Calculations with PW91 in GPAW 26.7.0 were carried out for 10 films that contain aluminium, and the resulting density of states near the Fermi level and work function are tabulated below. Relaxation of the crystal structures had been carried out with PBEsol in advance.

\begin{tabular}{lrrrr}
\hline
crystal & crystal structure & film & DOS within 0.2 eV of the Fermi level (states/eV per atom) & work function (eV) \\
\hline
AlAu2(001) & I4/mmm & 8.7 Å & 0.305 & 4.478 \\
Y2Al3SbAs(001) & – & 14 Å, Sb at the surface & 0.321 & 3.944 \\
Al2Cu(010) & Cmmm & 17.4 Å & 0.340 & 4.465 \\
Al3Ag2(110) & – & 7 Å, Ag at the surface & 0.345 & 4.425 \\
Al3In2(110) & – & 7 Å, In at the surface & 0.505 & 3.933 \\
Al2CoCu(110) & P4/mmm & 6.0 Å & 0.560 & 4.657 \\
Al2RhRu(110) & P4/mmm & 10.5 Å & 0.581 & 4.763 \\
AlNi2Pt(110) & – & 8 Å, Pt at the surface & 0.784 & 5.144 \\
Al3Fe2(110) & – & 7 Å, Fe at the surface & 0.934 & 4.797 \\
AlFe(110) & CsCl type & 10.1 Å & 0.981 & 4.605 \\
\hline
\end{tabular}

A tendency is seen for the work function to be larger in crystals whose density of states near the Fermi level is higher. Al3In2(110) does not follow this tendency. Compared with AlAu2(001), it has the higher density of states near the Fermi level (0.505 states/eV per atom against 0.305 states/eV per atom), but the smaller work function (3.933 eV against 4.478 eV). AlFe(110) and Al2RhRu(110) also run counter to the tendency, since for AlFe(110) a higher density of states near the Fermi level (0.981 states/eV per atom vs. 0.581 states/eV per atom for Al2RhRu(110)) is accompanied by a smaller work function (4.605 eV vs. 4.763 eV for Al2RhRu(110)).